# Table of minimum optical phonon frequency and density for crystals of three elements

Using UPET 0.3.1 with PET-OMat-S, minimum optical phonon frequency and density were calculated for 9 crystals of three elements. The table gives the results.

```
crystal    structure  min. optical phonon at Γ (cm⁻¹)  density (g/cm³)
NaBiTe2       P4/mmm                             -112              6.3
Al5Co3Cu4       Cmm2                              -44              5.9
Al6Cu2Rh        C2/m                              -91              4.4
IrGeP         Pmn2_1                              109             10.1
PtRhIr2       P4/mmm                              101             18.9
Si3SnO8         Immm                             -137              5.0
LaRu2Si2      I4/mmm                              117              7.3
AlNiCu            Cm                              107              6.8
Fe2TeSe         R-3m                               42              8.0
```

Between Si3SnO8 (-137 cm⁻¹) and LaRu2Si2 (117 cm⁻¹) lies the whole spread of minimum optical phonon frequency in this table. Broadly, where the density is higher, the minimum optical phonon frequency is higher too. Not every pair fits. PtRhIr2 has 18.9 g/cm³ for the density and LaRu2Si2 has 7.3 g/cm³, but the minimum optical phonon frequency of PtRhIr2 (101 cm⁻¹) is lower than that of LaRu2Si2 (117 cm⁻¹). Phonon table: frequencies listed as negative are imaginary. An imaginary frequency shows that this form of the structure is not stable.